Screening of single layers by minimum direct gap, ionisation energy and electron affinity

We ran HSE06 calculations in VASP for 9 single layers. The table gives the resulting minimum direct gap, ionisation energy and electron affinity for each of them. Structural relaxation was done in a separate step with PBE+D3(BJ), ahead of these calculations.

| crystal | minimum direct gap (eV) | ionisation energy (eV) | electron affinity (eV) |
|---|---|---|---|
| HfS2 | 3.0 | 6.93 | 4.90 |
| Si3As2O9 | 6.8 | 7.85 | 1.06 |
| As2Te3 | 1.2 | 5.05 | 4.04 |
| GaCuBr4 | 1.8 | 6.25 | 4.51 |
| AuBr | 3.0 | 6.08 | 3.10 |
| MgBr2 | 6.1 | 8.18 | 2.12 |
| SrIF | 5.8 | 7.43 | 1.75 |
| ZrBrN | 3.1 | 6.95 | 4.31 |
| NbSe2Br2 | 2.0 | 5.87 | 3.86 |

As a rule, though not without exceptions, a crystal with a larger minimum direct gap in this table has a smaller electron affinity. An exception to this trend shows up with HfS2 and As2Te3. Although HfS2 has the larger minimum direct gap of the two (3.0 eV against 1.2 eV), its electron affinity is larger, at 4.90 eV against 4.04 eV. HfS2 stands out with the largest electron affinity in the table (4.90 eV), and Si3As2O9 has the smallest electron affinity (1.06 eV).